**Crystals of space group P31m that contain selenium: bulk modulus, lattice parameter a and Young's modulus**

This table contains bulk modulus, lattice parameter a and Young's modulus of 12 crystals of space group P31m that contain selenium. The values come from PET-MAD-S 1.6 calculations run in UPET 0.3.1. Calculations of this type leave open whether these crystals can all be made. Some of them have so far existed only on paper.

```
crystal         bulk modulus (GPa)  a (Å)  Young's modulus (GPa)
Mg3Cd3Te2SeS3                 47.7   7.44                     44
Zn6Te3Se2S                    54.5   7.14                     68
Zn3Hg3TeSe5                   50.0   7.32                     49
Ga2InCu3Se3S3                 66.6   6.79                     62
Zn5CdTe3Se3                   50.3   7.30                     60
Mg3Zn5CdSe9                   53.9   7.11                     61
Mg3Cd3TeSe2S3                 50.6   7.35                     47
Zn6Te3SeS2                    56.3   7.09                     69
GaIn2Cu3Se3S3                 64.3   6.87                     58
Mg3Zn6Cd3Se11S                53.4   7.12                     56
Zn3Hg3Te5Se                   43.3   7.63                     43
Mg6SeS5                       55.8   7.03                     52
```

- Where the bulk modulus is higher, the lattice parameter a is usually smaller.
- The tendency does not hold for Zn6Te3Se2S compared with Mg3Zn5CdSe9. With bulk modulus values of 54.5 GPa and 53.9 GPa, their lattice parameters a are 7.14 Å and 7.11 Å, so the lattice parameter a of Zn6Te3Se2S is larger.
- Averaged over the 7 entries that contain tellurium, the lattice parameter a is 7.32 Å, compared with 6.98 Å for the rest.